Results for point defects in crystals that contain cobalt: maximum atomic spin moment and defect formation energy

The table lists the maximum atomic spin moment and defect formation energy of 15 point defects in crystals that contain cobalt, which we calculate with PBE in the unnamed plane-wave code.

```
crystal      crystal structure                                                      defect  max. spin moment of an atom (μB)  defect formation energy (eV)
CoCl2                        –                  Co-on-Cl antisite, sheet, cell of 36 atoms                              2.50                          5.41
V3Co2NiSi3                P3m1        Si vacancy (next to 1 Co and 3 Ni), cell of 35 atoms                              0.44                          4.00
Fe2CoNiB4                   Pm                                Co vacancy, cell of 31 atoms                              0.87                          1.81
Fe3CoNi3Pt5               P2/m  Ni vacancy (next to 1 Co, 4 Fe and 7 Pt), cell of 23 atoms                              3.19                          1.51
Ti2CoIr                 P4/mmm                                Co vacancy, cell of 31 atoms                              1.19                          1.31
AlCo                     P2_13                         Al-on-Co antisite, cell of 32 atoms                              0.36                          1.20
Co3W                  P6_3/mmc                            O interstitial, cell of 25 atoms                              0.52                          1.18
ScTaFeCo                  P4mm                         Co-on-Ta antisite, cell of 32 atoms                              1.66                          1.14
Fe4Co3Ni                 Im-3m                                Ni vacancy, cell of 31 atoms                              2.84                          1.06
Al2CoNi                 P4/mmm                            H interstitial, cell of 33 atoms                              0.58                          0.74
MnCoNi6                 P4/mmm                         Ni-on-Mn antisite, cell of 32 atoms                              3.29                          0.50
CoNiPt                    P3m1                         Ni-on-Co antisite, cell of 27 atoms                              1.90                         −0.06
HfCoNiSi2                I-4m2                         Ni-on-Co antisite, cell of 25 atoms                              0.51                         −0.08
Fe4CoNi3                  Cmmm                         Ni-on-Fe antisite, cell of 32 atoms                              2.69                         −0.09
Cs2CoNiCl6               P-3m1                           Cs interstitial, cell of 31 atoms                              2.40                         −0.31
```

The defect formation energy ranges from −0.31 eV for the Cs interstitial in Cs2CoNiCl6 to 5.41 eV for the Co-on-Cl antisite in CoCl2. The maximum atomic spin moment does not follow the defect formation energy in any clear way in this set.

All defects here are neutral. Their energies assume that atoms are exchanged with the pure elements.